Results for crystals that contain europium: density and volume per atom

Using the chgnet package at the CHGNet 0.3.0 level, I obtained the density and volume per atom of 7 crystals that contain europium, as listed below. The column of mean atomic mass needs no calculation, since the formula determines it.

| crystal | structure | density (g/cm³) | mean atomic mass (u) | volume per atom (Å³) |
|---|---|---|---|---|
| EuTiO3 | cubic perovskite | 6.74 | 50 | 12.2 |
| EuTiO3 | I4/mcm | 6.81 | 50 | 12.1 |
| EuSi2 | I4_1/amd | 5.53 | 69 | 20.8 |
| EuZn2Ge2 | P4/nmm | 7.09 | 86 | 20.1 |
| EuPd2Ge2 | P4/nmm | 8.57 | 102 | 19.8 |
| Eu2TeS | P4/mmm | 6.23 | 116 | 30.9 |
| EuOs4Sb12 | Im-3 | 9.37 | 140 | 24.8 |

In most cases, the crystal with the higher mean atomic mass also has the larger volume per atom. Not every pair follows this. For EuPd2Ge2 the mean atomic mass is 102 u and for EuSi2 it is 69 u, so EuPd2Ge2 has the higher mean atomic mass, yet the volume per atom of EuPd2Ge2, 19.8 Å³, is smaller than that of EuSi2, 20.8 Å³. The volume per atom ranges from 12.1 Å³ for EuTiO3 (I4/mcm) up to 30.9 Å³ for Eu2TeS.